The density, lattice parameter a and band gap of 6 crystals with the antifluorite structure that contain silicon were calculated with PBE, using GPAW, and are collected in the table.

| crystal | density (g/cm³) | a (Å) | band gap (eV) |
|---|---|---|---|
| Pd2Si | 8.478 | 5.7363 | 0.0 |
| Si2Sn | 4.124 | 6.5549 | 0.0 |
| Co2Si | 6.562 | 5.2863 | 0.0 |
| Mg2Si | 1.982 | 6.3583 | 0.2 |
| Sr2Si | 3.025 | 7.6427 | 0.4 |
| Ca2Si | 1.948 | 7.1739 | 0.6 |

No monotonic trend in the band gap appears down the group in Mg2Si 0.2 eV, Ca2Si 0.6 eV, Sr2Si 0.4 eV. Where the band gap is larger, the density is mostly lower. The tendency does not hold for Sr2Si and Mg2Si. Although Sr2Si has the larger band gap of the two (0.4 eV, 0.2 eV), its density of 3.025 g/cm³ is higher than the 1.982 g/cm³ of Mg2Si.

Band gaps calculated with PBE are usually smaller than measured ones.